**Computed band gap, ionisation energy and electron affinity of single layers**

The band gap, ionisation energy and electron affinity in the following table were computed in GPAW 26.7.0 with rSCAN, for 9 single layers. I should mention that the geometries were relaxed with PBE+D3(BJ) before these calculations were done.

| crystal | band gap (eV) | ionisation energy (eV) | electron affinity (eV) |
|---|---|---|---|
| BeCl2 | 6.483 | 8.038 | 1.555 |
| MgI2 | 4.229 | 6.713 | 2.485 |
| YIO | 3.942 | 6.601 | 2.659 |
| LiCuBr2 | 2.839 | 5.707 | 2.868 |
| CdCl2 | 4.556 | 8.438 | 3.882 |
| MoSe2 | 1.622 | 5.555 | 3.933 |
| NiBr2 | 1.766 | 6.623 | 4.857 |
| PtO2 | 1.989 | 7.453 | 5.463 |
| HfSe2 | 1.186 | 6.721 | 5.535 |

Of all the crystals here, HfSe2 has the largest electron affinity (5.535 eV), while BeCl2 has the smallest (1.555 eV). Crystals with a larger band gap mostly have a smaller electron affinity. CdCl2 and YIO go against this. The band gap of CdCl2 is larger (4.556 eV against 3.942 eV), but its electron affinity is larger than that of YIO (3.882 eV against 2.659 eV).